## Films with (010) faces that contain tellurium: band gap, electron affinity and surface energy

We calculated the band gap, electron affinity and surface energy of 14 films with (010) faces that contain tellurium with PBE, using Quantum ESPRESSO. The results are collected in the table.

| crystal | crystal structure | film | band gap (eV) | electron affinity (eV) | surface energy (J/m²) |
|---|---|---|---|---|---|
| Mg2TeS(010) | Cm | 8.7 Å | 2.4 | 3.292 | 0.31 |
| Pb3TeSe2(010) | C2/m | 20.2 Å | 0.4 | 4.245 | 0.30 |
| Na2Bi2TeS3(010) | Cm | 8.3 Å | 1.6 | 3.200 | 0.30 |
| Sb2Te2S(010) | C2/m | 6.2 Å | 0.3 | 4.502 | 0.30 |
| ZnCd2Te2S(010) | Cm | 6.6 Å | 1.6 | 3.859 | 0.25 |
| Mg2CdHgTe4(010) | Cm | 7.0 Å | 1.6 | 3.799 | 0.25 |
| Cd3Te2Se(010) | Imm2 | 6.9 Å | 1.5 | 3.954 | 0.22 |
| Zn4CdTeS4(010) | R3m | 8.0 Å | 1.7 | 3.877 | 0.22 |
| GeSnTeS(010) | Cm | 8.4 Å | 0.9 | 3.888 | 0.21 |
| Cd4Te3Se(010) | Cm | 4.6 Å | 2.1 | 3.487 | 0.15 |
| BiSbTe2S(010) | C2/m | 4.2 Å | 1.4 | 3.688 | 0.12 |
| SbAsTe2S(010) | C2/m | 8.1 Å | 1.0 | 3.888 | 0.12 |
| GeSnSb2Te5(010) | Cm | 12.4 Å | 0.5 | 4.021 | 0.12 |
| ZnHg2Te3(010) | Imm2 | 20.6 Å | 0.3 | 4.686 | 0.11 |

In most cases, the crystals with the larger band gap showed the smaller electron affinity. Comparing Zn4CdTeS4(010) with BiSbTe2S(010) gave an exception. Zn4CdTeS4(010) had a larger band gap, 1.7 eV against 1.4 eV, and still an electron affinity that was larger, 3.877 eV against 3.688 eV. Cd4Te3Se(010) and Na2Bi2TeS3(010) also went against the trend: Cd4Te3Se(010) had the larger band gap (2.1 eV against 1.6 eV), yet its electron affinity was larger than that of Na2Bi2TeS3(010) (3.487 eV against 3.200 eV). The mean band gap was 1.7 eV among the 5 crystals that contain cadmium and 1.0 eV among the rest.